Listed: 6 crystals of space group C2/m that contain fluorine, with their mean nearest-neighbour distance and lattice parameter c from PET-MAD-S 1.6+D3(BJ) calculations in UPET.

```
crystal      mean nearest-neighbour distance (Å)   c (Å)
Li4AgF5                                    1.986  7.9330
BaSrCa4F12                                 2.382  6.9127
Rb5KF6                                     2.730  6.7855
RbK5F6                                     2.627  6.5397
Ti3Br4Cl2F6                                2.099  5.5100
Ti3Br2Cl4F6                                2.077  5.5044
```

There is no clear relation between the mean nearest-neighbour distance and the lattice parameter c of these crystals. Li4AgF5 has the largest lattice parameter c in the table, 7.9330 Å, and Ti3Br2Cl4F6 the smallest, 5.5044 Å.